**Calculated lattice parameter a and bulk modulus for crystals with the zinc-blende structure**

The table lists 7 crystals with the zinc-blende structure together with their lattice parameter a and bulk modulus, as calculated with RPBE+D3 in GPAW.

```
crystal  a (Å)  bulk modulus (GPa)
InSb     6.579                  39
GaSb     6.184                  48
AlSb     6.189                  53
GaAs     5.739                  66
AlAs     5.706                  71
GaP      5.523                  82
GaN      4.591                 180
```

On the whole, the lattice parameter a goes down as the bulk modulus goes up, although some crystals may not fit the trend. The trend does not hold for AlSb compared with GaSb. With 53 GPa against 48 GPa, AlSb has the higher bulk modulus, but its lattice parameter a of 6.189 Å is larger than that of GaSb, which is 6.184 Å. If we take only the 3 crystals that contain antimony, their mean bulk modulus is 47 GPa, while the rest of the table averages 100 GPa. The series GaN 180 GPa, GaP 82 GPa, GaAs 66 GPa, GaSb 48 GPa changes one element down a group, and the bulk modulus goes down every time.